Listed are 20 crystals of space group P6_3/mmc with their volume per atom and density, as calculated with MACE-MPA-0 in MACE. The mean atomic mass is not a calculated result but follows from the chemical formula.

```
crystal     volume per atom (Å³)  density (g/cm³)  mean atomic mass (u)
Nd                          35.5             6.76                 144.2
DyZnTl                      22.8            10.49                 144.1
TaGe                        21.8             9.65                 126.8
CuAg2Sn3                    22.5             7.82                 105.9
HfC                         14.2            11.10                  95.3
HfCr2                       15.1            10.36                  94.2
VRu3                        13.9            10.60                  88.5
Zr2InSi                     22.4             6.02                  81.3
Cu3Pd                       12.9             9.56                  74.3
Cu3Ge                       12.9             8.48                  65.8
Ba3NaRu2O9                  15.1             5.74                  52.1
ZrC                         15.2             5.65                  51.6
V2Si                        13.0             5.52                  43.3
TiMoN2                       9.9             7.23                  43.0
SrMg3                       29.9             2.23                  40.1
LiInO2                      14.0             4.56                  38.4
YAlO3                       12.1             4.51                  32.8
Mg4Ga2O7                    11.7             3.81                  26.8
LiScO2                      12.8             2.72                  21.0
C                            5.8             3.46                  12.0
```

Crystals with a larger volume per atom generally have a higher mean atomic mass. Although the volume per atom of SrMg3 is larger than that of HfC (29.9 Å³ against 14.2 Å³), its mean atomic mass is lower (40.1 u against 95.3 u). The largest volume per atom, 35.5 Å³, belongs to Nd, the smallest, 5.8 Å³, to C. The volume per atom of DyZnTl (22.8 Å³) is close to that of Zr2InSi (22.4 Å³), while the mean atomic mass is 144.1 u and 81.3 u respectively.